**Table of net spin moments per atom for crystals of space group I4/mmm**

For 10 crystals of space group I4/mmm, the net spin moments per atom were calculated with r2SCAN. The program used was VASP 6.6.1. The table below shows the results. The crystal structures were relaxed beforehand with a different method, PBEsol. Only the mean atomic mass does not come from the calculations. It is computed from the formula.

| crystal | mean atomic mass (u) | net moment per atom (μB) |
|---|---|---|
| TiAu2 | 147.3 | 0.158 |
| SrMnBi2 | 140.1 | 0.000 |
| BaMnSb2 | 108.9 | 0.000 |
| BaMn2As2 | 79.4 | 0.911 |
| Fe4Co5NiRu2 | 64.9 | 1.703 |
| KFe2As2 | 60.1 | 0.463 |
| AlNi7 | 54.7 | 0.442 |
| Fe2Co6NiSi3 | 50.7 | 1.212 |
| Sr2RhO4 | 48.9 | 0.158 |
| CrN | 33.0 | 0.000 |

If we take the 3 crystals that contain iron, their average net spin moment per atom is 1.126 μB. The remaining crystals average 0.238 μB. For these crystals, the net spin moment per atom and the mean atomic mass are not related in any obvious way.